The table lists formation energy, density and volume per atom for 11 crystals of three elements, calculated with PBEsol in SIESTA 5.4.2. Mean atomic mass is taken from the formula alone.

```json
[
  {"crystal": "Ni2Pt2W (C2/m)", "mean atomic mass (u)": 138, "formation energy (eV/atom)": -0.2538, "density (g/cm³)": 17.336, "volume per atom (Å³)": 13.2},
  {"crystal": "ScAg2Au (Heusler)", "mean atomic mass (u)": 114, "formation energy (eV/atom)": -0.3418, "density (g/cm³)": 10.860, "volume per atom (Å³)": 17.5},
  {"crystal": "HfWO4 (P2/c)", "mean atomic mass (u)": 71, "formation energy (eV/atom)": -2.7034, "density (g/cm³)": 10.202, "volume per atom (Å³)": 11.6},
  {"crystal": "AgWO3 (cubic perovskite)", "mean atomic mass (u)": 68, "formation energy (eV/atom)": -1.6329, "density (g/cm³)": 9.590, "volume per atom (Å³)": 11.8},
  {"crystal": "NiRh2Te4 (Cm)", "mean atomic mass (u)": 111, "formation energy (eV/atom)": -0.2354, "density (g/cm³)": 8.566, "volume per atom (Å³)": 21.5},
  {"crystal": "TiNbGe2 (Pmmm)", "mean atomic mass (u)": 72, "formation energy (eV/atom)": -0.4165, "density (g/cm³)": 7.338, "volume per atom (Å³)": 16.2},
  {"crystal": "NaAuSe (P6_3/mmc)", "mean atomic mass (u)": 100, "formation energy (eV/atom)": -0.4850, "density (g/cm³)": 7.297, "volume per atom (Å³)": 22.7},
  {"crystal": "VWO5 (Pmn2_1)", "mean atomic mass (u)": 45, "formation energy (eV/atom)": -2.3829, "density (g/cm³)": 5.959, "volume per atom (Å³)": 12.5},
  {"crystal": "Ti7NbN8 (C2/m)", "mean atomic mass (u)": 34, "formation energy (eV/atom)": -2.0868, "density (g/cm³)": 5.870, "volume per atom (Å³)": 9.5},
  {"crystal": "AlGaO3 (R3c)", "mean atomic mass (u)": 29, "formation energy (eV/atom)": -2.5195, "density (g/cm³)": 5.237, "volume per atom (Å³)": 9.2},
  {"crystal": "BaFe2S3 (Cmcm)", "mean atomic mass (u)": 58, "formation energy (eV/atom)": -1.1489, "density (g/cm³)": 5.050, "volume per atom (Å³)": 18.9}
]
```

Volume per atom is largest for NaAuSe (22.7 Å³) and smallest for AlGaO3 (9.2 Å³). On the whole, volume per atom follows formation energy: the higher the formation energy, the larger the volume per atom, with exceptions. One exception: the formation energy of Ni2Pt2W is higher than that of NaAuSe, −0.2538 eV/atom against −0.4850 eV/atom, yet its volume per atom, 13.2 Å³, is smaller than 22.7 Å³. The same holds for TiNbGe2 and BaFe2S3, with −0.4165 eV/atom and −1.1489 eV/atom for formation energy, and 16.2 Å³ and 18.9 Å³ for volume per atom. So TiNbGe2 combines the higher formation energy with the smaller volume per atom. Mean volume per atom: 11.3 Å³ for the 4 crystals that contain oxygen, 17.1 Å³ for the others.